**Density and volume per atom of crystals that contain titanium from calculation**

Using r2SCAN+D4 in VASP 6.6.1, we calculated the density and volume per atom of 7 crystals that contain titanium, which the table below summarizes. The mean atomic mass follows from the formula alone and does not depend on the calculations.

```
crystal,structure,density (g/cm³),mean atomic mass (u),volume per atom (Å³)
TiC,rock salt,4.9,29.9,10.1
TiN,rock salt,5.4,30.9,9.4
TiAl3,I4/mmm,3.5,32.2,15.5
TiSi,Cmmm,4.3,38.0,14.5
TiSe,zinc blende,4.5,63.4,23.2
Ti3In,Fm-3m,6.0,64.6,17.9
TiTe,zinc blende,4.9,87.7,29.8
```

Ordering the crystals by density does not produce a recognizable trend in the mean atomic mass. The highest density in the set belongs to Ti3In, at 6.0 g/cm³, while TiAl3 has the lowest density, at 3.5 g/cm³.